**Values of elastic constant C13, formation energy and mean nearest-neighbour distance for a set of crystals of four elements**

We look at 7 crystals of four elements in this table. The columns hold the elastic constant C13, formation energy and mean nearest-neighbour distance. Every value was calculated with UPET using PET-OMat-S.

| crystal | C13 (GPa) | formation energy (eV/atom) | mean nearest-neighbour distance (Å) |
|---|---|---|---|
| AlIn5As3N3 (P3m1) | 47.5 | 0.037 | 2.3207 |
| TaVCN (P4/mmm) | 121.2 | −0.783 | 2.1315 |
| HfV2CN2 (I4/mmm) | 137.8 | −0.936 | 2.0509 |
| Sc2V2CoCu (P4/mmm) | 93.4 | 0.000 | 2.6753 |
| Hf4AlInC2 (P-6m2) | 70.1 | −0.738 | 2.4719 |
| Al3CuAg3Pt (P4mm) | 91.0 | −0.192 | 2.6845 |
| CsBa2PCl2 (P-6m2) | 11.5 | −1.776 | 3.3415 |

Now compare mean nearest-neighbour distance and elastic constant C13. Crystals with a larger mean nearest-neighbour distance mostly have a lower elastic constant C13. This is a tendency, not a strict rule. The trend does not hold for every pair. Compare Sc2V2CoCu with AlIn5As3N3. The mean nearest-neighbour distance of Sc2V2CoCu is 2.6753 Å, that of AlIn5As3N3 is 2.3207 Å. But the elastic constant C13 of Sc2V2CoCu is higher, at 93.4 GPa against 47.5 GPa. Now group the crystals. Take the 3 that contain vanadium. Their elastic constant C13 averages 117.5 GPa. For the rest, the average is 55.0 GPa. Start with the extremes. HfV2CN2 has the highest elastic constant C13 in the table, at 137.8 GPa. CsBa2PCl2 has the lowest, at 11.5 GPa.

Not all of these crystals may be possible to make. Calculations of this kind do not show it, and some exist only on paper.